**Crystals of four elements: shear modulus and elastic constant C13**

For 16 crystals of four elements, the shear modulus and elastic constant C13 were computed at the MACE-MPA-0 level with MACE. The results are collected in the table.

| crystal | structure | shear modulus (GPa) | C13 (GPa) |
|---|---|---|---|
| Ta2V3CN4 | P3m1 | 87 | 148 |
| Al7NiPt2Ru4 | P4mm | 94 | 141 |
| LiLaTi2O6 | P4/mmm | 87 | 133 |
| LaScAl2O6 | P4/mmm | 104 | 124 |
| HfRuPb2O6 | P4/mmm | 70 | 116 |
| V3Ga2Fe3C2 | P-4m2 | 91 | 113 |
| RbLaSn2O6 | P4/mmm | 84 | 85 |
| Ca2ZrHfO6 | P4/mmm | 84 | 79 |
| MgZn2Cd3O6 | P31m | 28 | 79 |
| SrCaPt3O8 | R3m | 37 | 72 |
| LiZnFe2As2 | P4mm | 36 | 65 |
| Li2NbFe3O8 | R-3m | 52 | 62 |
| NaSn2BiO6 | R3 | 57 | 61 |
| Ga2BSbAs2 | I-4m2 | 26 | 60 |
| Sr2TiBiO6 | P4/mmm | 72 | 58 |
| Al2Ga3SbP4 | R3m | 36 | 47 |

The elastic constant C13 is mostly higher where the shear modulus is higher. Against this trend, the elastic constant C13 of Sr2TiBiO6 (58 GPa) is lower than that of MgZn2Cd3O6 (79 GPa), even though the shear modulus of Sr2TiBiO6 (72 GPa) is higher than that of MgZn2Cd3O6 (28 GPa). The elastic constant C13 ranges from 47 GPa for Al2Ga3SbP4 to 148 GPa for Ta2V3CN4.